Computed change in volume per atom, substitution energy and distance to the site's neighbours for antimony-doped crystals

The table below lists the change in volume per atom, substitution energy and distance to the site's neighbours of 16 antimony-doped crystals, all calculated with MACE-MPA-0 in MACE.

| crystal | crystal structure | defect | change in volume (%) | substitution energy (eV) | mean distance to neighbours (Å) |
|---|---|---|---|---|---|
| CaMg2Bi2 | P-3m1 | Sb-doped, cell of 30 atoms | -0.46 | -0.420 | 3.0724 |
| CdHg3Te2Se2 | Cmm2 | Sb-doped, cell of 32 atoms | -0.22 | 0.865 | 2.7910 |
| Bi2TeO2 | I4/mmm | Sb-doped, cell of 25 atoms | -0.11 | 1.395 | 3.7481 |
| TaNbC2 | P-6m2 | Sb-doped, cell of 32 atoms | 0.91 | 4.703 | 2.1555 |
| Ag2S | Cmcm | Sb-doped, cell of 24 atoms | 1.15 | 0.783 | 2.8050 |
| CdAs2 | I4_122 | Sb-doped, cell of 24 atoms | 1.32 | 0.198 | 2.7905 |
| Cu3AsSe4 | I-42m | Sb-doped, cell of 32 atoms | 1.54 | -0.248 | 2.6313 |
| ZnAg2SiS4 | Pc | Sb-doped, cell of 32 atoms | 2.13 | 1.789 | 2.6101 |
| TaNbCN | R3m | Sb-doped, cell of 28 atoms | 2.17 | 5.042 | 2.4069 |
| PdSe | P4_2/m | Sb-doped, cell of 32 atoms | 2.32 | 0.335 | 2.7750 |
| Be3CdSe3S | R3m | Sb-doped, cell of 32 atoms | 2.53 | 2.796 | 2.4084 |
| MoN | P6_3/mmc | Sb-doped, cell of 32 atoms | 2.64 | 4.514 | 2.3533 |
| FeS2 | Pnnm | Sb-doped, cell of 24 atoms | 2.80 | 1.673 | 2.4271 |
| ZnCdSiO4 | I2_12_12_1 | Sb-doped, cell of 28 atoms | 4.47 | 5.068 | 1.9245 |
| KNaLi2Se2 | P4mm | Sb-doped, cell of 24 atoms | 4.69 | 2.747 | 2.8632 |
| SiO2 | P3_221 | Sb-doped, cell of 27 atoms | 6.32 | 5.850 | 2.0146 |

No crystal in the table has a substitution energy above that of Sb-doped SiO2, which comes to 5.850 eV, and none falls below that of Sb-doped CaMg2Bi2, at -0.420 eV. On the whole, crystals with a higher substitution energy have a smaller distance to the site's neighbours, though the rule is not strict.

One pair that breaks the pattern is Sb-doped Bi2TeO2 and Sb-doped Cu3AsSe4. Although Sb-doped Bi2TeO2 has a higher substitution energy (1.395 eV, compared with -0.248 eV for Sb-doped Cu3AsSe4), its distance to the site's neighbours is larger (3.7481 Å, compared with 2.6313 Å). A mean substitution energy of 4.236 eV for the 3 crystals that contain silicon compares with 1.876 eV for all the others.

The defects are taken to be neutral, and the energies count atoms as exchanged with the elements in their pure form.